# Calculated volume per atom and density of crystals of space group Cm that contain sulfur

For 14 crystals of space group Cm that contain sulfur we calculated the volume per atom and density with PET-MAD-S 1.6, using UPET. The results are collected in the table below.

```
crystal,volume per atom (Å³),density (g/cm³)
PbSnS2,25.93,6.25
Hf3SnTeSe2S5,24.93,6.10
ZnCdHg2S4,24.14,6.08
Ti3Cr3S,13.98,5.63
BaAg2GeSe3S,26.13,5.52
Ge3Sn2Te3S2,27.28,5.49
CuAg2TeS3I,24.84,5.26
Cd2SeS,27.03,5.16
Ge2Bi2S5,26.00,5.13
Cd5Se2S3,26.67,5.08
MgCd3Se2S2,26.33,4.60
Al4Cd2Se3S5,20.71,4.18
MgCdS2,23.95,3.48
Mg2TeS,27.74,3.12
```

At 6.25 g/cm³, the density of PbSnS2 is the highest in the set. The lowest value, 3.12 g/cm³, belongs to Mg2TeS. We find no evident correlation between the density and the volume per atom across these crystals.

Dividing the mean atomic mass, in u, by the volume per atom, in Å³, and multiplying by 1.6605 yields the density in g/cm³. Ti3Cr3S and BaAg2GeSe3S have almost the same density (5.63 g/cm³ and 5.52 g/cm³) but clearly different values of the volume per atom (13.98 Å³ and 26.13 Å³). Averaged over the 3 crystals that contain magnesium, the density is 3.73 g/cm³. For the other crystals the mean is 5.44 g/cm³.